Below are the maximum gap near the Fermi level and change in volume per atom of 13 gallium-doped crystals. All values were calculated with PBEsol in GPAW 26.7.0.

```
crystal    crystal structure                                                               defect  max. gap near the Fermi level (eV)  change in volume (%)
LiC                     Immm                                           Ga-doped, cell of 32 atoms                                 1.0                 4.426
ZnCdTeSe                 R3m                                           Ga-doped, cell of 28 atoms                                 0.6                 1.559
HfSiC2                   R3m                                           Ga-doped, cell of 28 atoms                                 1.3                 1.306
Si3Sn2C5                 R3m                                           Ga-doped, cell of 30 atoms                                 1.0                 1.173
Si2Ge                     Cm                                           Ga-doped, cell of 24 atoms                                 0.3                 0.712
Si4GeC5                  I-4                                           Ga-doped, cell of 40 atoms                                 1.4                 0.353
Si3Ge                   C2/m                                           Ga-doped, cell of 32 atoms                                 0.3                 0.121
Si3Ge5                  Pmm2                                           Ga-doped, cell of 32 atoms                                 0.3                 0.009
Li2GePbS4              I-42m                                           Ga-doped, cell of 32 atoms                                 2.1                -0.083
ZnCd2Te3                P3m1                                           Ga-doped, cell of 24 atoms                                 0.5                -0.090
ZnCd3Se4                P3m1                                           Ga-doped, cell of 32 atoms                                 0.4                -0.139
CdS              zinc blende                                           Ga-doped, cell of 32 atoms                                 0.9                -0.186
SnC                    I-4m2  Ga-doped, −1.5% biaxial strain in the (001) plane, cell of 32 atoms                                 0.9                -0.760
```

At the top of the range in change in volume per atom stood Ga-doped LiC with 4.426 %, and at the bottom Ga-doped SnC with -0.760 %. The values showed no evident connection between change in volume per atom and maximum gap near the Fermi level.